Computed maximum shift of a host atom and defect formation energy, oxygen vacancies in crystals that contain oxygen

This table holds maximum shift of a host atom and defect formation energy of 8 oxygen vacancies in crystals that contain oxygen, each computed with SevenNet-l3i5+D3(BJ) using SevenNet 0.13.0.

| crystal | crystal structure | defect | max. shift of a host atom (Å) | defect formation energy (eV) |
|---|---|---|---|---|
| InHO2 | Pmn2_1 | O vacancy (site 2 of 2), cell of 31 atoms | 0.681 | 4.4 |
| AlInO3 | R3c | O vacancy, cell of 39 atoms | 0.477 | 5.4 |
| Bi2SeO5 | Aem2 | O vacancy (site 5 of 6), cell of 31 atoms | 0.323 | 2.3 |
| Y2Si2O7 | C2/m | O vacancy (site 2 of 3), cell of 32 atoms | 0.309 | 6.0 |
| Li8TiO6 | P6_3cm | O vacancy (next to 6 Li and 1 Ti), cell of 29 atoms | 0.217 | 7.0 |
| Mg2ZnCdO4 | P4/mmm | O vacancy (next to 4 Mg and 2 Zn), cell of 31 atoms | 0.208 | 5.8 |
| AlHO2 | Cmc2_1 | O vacancy (4-fold site), +0.8% biaxial strain in the (010) plane, cell of 31 atoms | 0.137 | 7.9 |
| LiMg6GaO8 | P4/mmm | O vacancy (next to 6 Mg), cell of 31 atoms | 0.036 | 7.4 |

The O vacancy in InHO2 has the largest maximum shift of a host atom (0.681 Å), the O vacancy in LiMg6GaO8 the smallest (0.036 Å). Crystals with a larger maximum shift of a host atom mostly have a lower defect formation energy. Not every pair follows this. For the O vacancy in InHO2 the maximum shift of a host atom is 0.681 Å, for the O vacancy in Bi2SeO5 it is 0.323 Å, yet the defect formation energy of the O vacancy in InHO2, at 4.4 eV, is higher than the 2.3 eV of the O vacancy in Bi2SeO5.

For each defect: neutral charge, atoms added or removed via the pure elements.